The table below lists the interlayer binding energy and band gap of 8 sheets that contain sulfur, all calculated with PBE+D3(BJ) in GPAW 26.7.0.

| crystal | form | binding energy of the two layers (J/m²) | band gap (eV) |
|---|---|---|---|
| ScGaS3 | turned 180°, S over a deeper S | 0.35 | 0.00 |
| MoTeS | parallel, Te over Mo | 0.55 | 0.00 |
| TaSeS | turned 180°, Se over S | 0.38 | 0.00 |
| TiS2 | parallel, S over S | 0.34 | 0.00 |
| SnSeS | turned 180°, Se over Sn | 0.32 | 0.69 |
| AlInCdS4 | turned 180°, S over a deeper S | 0.28 | 0.89 |
| PtS2 | parallel, S over S | 0.27 | 1.33 |
| Ga2SeS | turned 180°, Se over Ga | 0.28 | 1.70 |

A larger band gap usually goes with a lower interlayer binding energy in this table. One departure concerns Ga2SeS and PtS2. The band gap is 1.70 eV for Ga2SeS and 1.33 eV for PtS2, while the interlayer binding energy is 0.28 J/m² and 0.27 J/m² respectively, so the interlayer binding energy of Ga2SeS is higher despite the larger band gap.